We calculated the band gap, effective hole mass and effective electron mass of 6 crystals of space group R3m at the vdW-DF-C09 level with SIESTA. The values are listed in the table below. Prior to these calculations, the geometries were optimised with PBE.

```
crystal       band gap (eV)  hole mass (mₑ)  electron mass (mₑ)
Si3SnO8               2.956            2.03                 0.9
CsLiNb2O6             2.848            1.82                 1.4
Si3GeO8               4.564            1.74                 0.8
ZrSi3O8               4.646            1.66                 0.7
NaSc3HgSbAs3          0.332            0.61                 0.1
NaSc3HgSb3As          0.345            0.60                 0.1
```

As a rule, though not in every case, the effective electron mass is larger for crystals whose effective hole mass is larger. Si3SnO8 and CsLiNb2O6 depart from this trend: Si3SnO8 has the larger effective hole mass (2.03 mₑ against 1.82 mₑ), yet its effective electron mass is smaller (0.9 mₑ against 1.4 mₑ).